A table of crystals of space group Cmmm with their longitudinal speed of sound and volume per atom

For 17 crystals of space group Cmmm, the longitudinal speed of sound and volume per atom were calculated with SevenNet-l3i5, using SevenNet, and are collected in the table that follows.

```
crystal     longitudinal speed of sound (km/s)  volume per atom (Å³)
Pb4TeSe3                                 2.995                 31.38
Na6BrCl5                                 4.208                 23.81
Cd3SnS4                                  4.143                 21.79
Sr4MgZnN4                                4.861                 19.97
Zn2SeO                                   4.396                 18.20
TaInS2O2                                 4.905                 17.11
ZnCd3F8                                  4.709                 15.03
Ba3Nb2SnO9                               6.112                 14.57
Ba2SrNb3O9                               6.589                 14.13
WMoSi4                                   6.594                 13.62
KLiTa2O6                                 6.368                 12.71
AlCoCu2                                  5.699                 12.23
CoCu                                     5.675                 11.35
Mn2InB2                                  5.608                 10.73
ZrSiO4                                   9.246                 10.66
RuGeO4                                   7.305                 10.38
Mg3ZnO4                                  7.832                  9.79
```

On the whole, crystals with a larger volume per atom have a lower longitudinal speed of sound. Consider, as a counterexample, Ba2SrNb3O9 and Mn2InB2. The volume per atom is 14.13 Å³ for Ba2SrNb3O9 and 10.73 Å³ for Mn2InB2, whereas the longitudinal speed of sound is 6.589 km/s and 5.608 km/s, so the longitudinal speed of sound of Ba2SrNb3O9 is higher despite its larger volume per atom.

With volumes per atom of 10.73 Å³ and 10.66 Å³, Mn2InB2 and ZrSiO4 are almost alike in this respect, yet the longitudinal speed of sound is 5.608 km/s for the one and 9.246 km/s for the other. The volume per atom is largest for Pb4TeSe3, which reaches 31.38 Å³, and smallest for Mg3ZnO4, which has 9.79 Å³.